The values below are calculated, not measured. They give the longitudinal speed of sound and shear modulus of 18 crystals of three elements, from PBEsol runs in VASP 6.6.1.

```
crystal,structure,longitudinal speed of sound (km/s),shear modulus (GPa)
HfGeO4,I4_1/a,6.567,99.5
GePbC2,P-4m2,5.508,93.0
CaRh2Si2,I4/mmm,6.310,82.4
SiCO4,I4_1md,8.962,68.7
ScAl2Ni3,P-3m1,6.315,65.1
Ba2HfO4,I4/mmm,5.234,63.3
RuBiO3,R3c,5.179,62.6
AlNiCu2,P2/m,5.505,48.9
CoNiSi2,P4/mmm,6.388,45.0
Mg3ZnSe4,Pm-3m,5.135,42.5
Sc2ZnCd,Heusler,4.854,39.9
Ca3CdF8,Pm-3m,6.000,38.8
LiTaO3,R-3,4.470,37.9
LiBS2,I-42d,7.238,37.5
YAg3B,Pm-3m,4.417,33.8
Na8SeO3,Pm-3m,5.090,20.7
BeTeO4,I-4,3.478,17.2
CdCN2,I-42d,4.218,11.9
```

The longitudinal speed of sound ranges from 3.478 km/s for BeTeO4 to 8.962 km/s for SiCO4. In most cases, a crystal with a higher shear modulus also has a higher longitudinal speed of sound. This is a tendency, not a law.

Compare Ba2HfO4 and LiBS2: shear modulus 63.3 GPa and 37.5 GPa, longitudinal speed of sound 5.234 km/s and 7.238 km/s. Here the crystal with the higher shear modulus has the lower longitudinal speed of sound, against the trend. The longitudinal speed of sound averages 7.220 km/s over the 3 crystals that contain silicon. Over the other crystals it averages 5.281 km/s. Compare LiTaO3 with LiBS2. Their shear modulus is close, 37.9 GPa and 37.5 GPa. But the longitudinal speed of sound is 4.470 km/s for LiTaO3 and 7.238 km/s for LiBS2.